**Table of density and mean nearest-neighbour distance for crystals that contain ruthenium**

Listed here are 20 crystals that contain ruthenium with their density and mean nearest-neighbour distance, all calculated with PET-OMat-S using UPET.

```
crystal             density (g/cm³)  mean nearest-neighbour distance (Å)
La2TiRuO6 (P4/mmm)            6.953                                2.114
TiRuPb2O6 (P4/mmm)            8.728                                2.137
ZrRuN2 (C2/m)                 8.532                                2.165
Ru4GeB (P4mm)                10.124                                2.274
MgRuP2 (R3m)                  3.747                                2.313
Ni2RuSi3 (P-4m2)              6.171                                2.342
CoNi3RuSi10 (Imm2)            5.041                                2.343
NbRuB (P-62m)                 9.109                                2.368
CoPtIrRuSi8 (Pmm2)            7.118                                2.383
CoNi2RuGe4 (Pm)               8.465                                2.386
Co5Ru (P2/m)                  9.576                                2.491
MnRu (WC type)               10.555                                2.541
Co4Ru2WMo (Amm2)             11.966                                2.556
TaCo3Ru3Mo (P-4m2)           11.882                                2.653
RhRu4 (R-3m)                 12.150                                2.665
Ru3Mo (P-6m2)                11.619                                2.682
TiNb4Ru5 (P4/mmm)             9.727                                2.726
Pt3Ru3W2 (P-6m2)             17.567                                2.728
TaRuW (P3m1)                 15.864                                2.742
Nb2PtRu (P4/mmm)             12.239                                2.787
```

Where the density is higher, the mean nearest-neighbour distance is generally larger too. The tendency does not hold for Ru4GeB and CoNi2RuGe4. Here the crystal with the higher density, Ru4GeB (10.124 g/cm³ against 8.465 g/cm³), has the smaller mean nearest-neighbour distance (2.274 Å against 2.386 Å). The comparison of TiRuPb2O6 with CoNi3RuSi10 gives a further exception. The density is 8.728 g/cm³ for TiRuPb2O6 and 5.041 g/cm³ for CoNi3RuSi10, so TiRuPb2O6 has the higher density, yet its mean nearest-neighbour distance of 2.137 Å is smaller than the value of 2.343 Å for CoNi3RuSi10.